# The mean nearest-neighbour distance and density of crystals that contain indium

This table covers 10 crystals that contain indium. Their mean nearest-neighbour distance and density were obtained from calculations with LDA in SIESTA.

| crystal | structure | mean nearest-neighbour distance (Å) | density (g/cm³) |
|---|---|---|---|
| ZnInSbTe | R3m | 2.6633 | 5.739 |
| In2Pb3S6 | P3m1 | 2.6449 | 5.767 |
| Al2GaInSe6 | P-3m1 | 2.5183 | 5.098 |
| AlGaIn2As4 | R3m | 2.5051 | 5.154 |
| AlInAs2 | P-4m2 | 2.5023 | 4.827 |
| Ga2In4As3P3 | Cm | 2.4669 | 5.137 |
| Al2InP3 | P3m1 | 2.3827 | 3.323 |
| InTlPN | R3m | 2.3206 | 7.296 |
| In3AsN2 | I-4m2 | 2.2580 | 6.551 |
| Mg2Zn4GaIn3O12 | Pm | 1.9691 | 5.735 |

Across the table, the mean nearest-neighbour distance and the density vary without a recognizable connection. Of all entries, the highest density belongs to InTlPN (7.296 g/cm³) and the lowest density to Al2InP3 (3.323 g/cm³). Averaged over the 4 crystals that contain aluminium, the density is 4.601 g/cm³, compared with 6.037 g/cm³ for the remaining entries.